We list 10 films that contain silicon in the table below. Each row shows the density of states near the Fermi level and work function of one crystal. These values were computed with PBE in SIESTA 5.4.2. The geometries come from an earlier relaxation with PBEsol, a separate method.

| crystal | crystal structure | film | DOS within 0.2 eV of the Fermi level (states/eV per atom) | work function (eV) |
|---|---|---|---|---|
| CoNiSiGe(010) | P2_1/m | 9.7 Å | 0.471 | 4.361 |
| Zr2Si(101) | I4/mcm | 4.1 Å | 1.044 | 2.995 |
| Co2NiSi6(10-10) | P-3m1 | 6.5 Å | 0.489 | 4.681 |
| Pt2SiGe(100) | Pmn2_1 | 7.3 Å | 0.397 | 4.702 |
| Ti3V2Si10(001) | – | 11 Å, V at the surface | 0.593 | 3.886 |
| NiPtSi2(100) | Pmn2_1 | 7.0 Å | 0.409 | 4.678 |
| WSi2(110) | – | 11 Å, W at the surface | 0.445 | 4.165 |
| Ca2MgCdSi2(11-20) | – | 9 Å, Cd at the surface | 0.591 | 3.572 |
| Ca2MgScSi2(11-20) | – | 9 Å, Sc at the surface | 0.936 | 2.776 |
| TaSiC2(11-20) | R3m | 4.8 Å | 0.283 | 4.236 |

As a rule, a higher density of states near the Fermi level goes with a smaller work function in this table. Compare Co2NiSi6(10-10) with TaSiC2(11-20). The density of states near the Fermi level is higher for Co2NiSi6(10-10) (0.489 states/eV per atom against 0.283 states/eV per atom). The work function is larger for Co2NiSi6(10-10) (4.681 eV against 4.236 eV). This runs against the tendency. Of the crystals in the table, 3 contain nickel. For these, the work function averages 4.573 eV. For the rest, it averages 3.762 eV.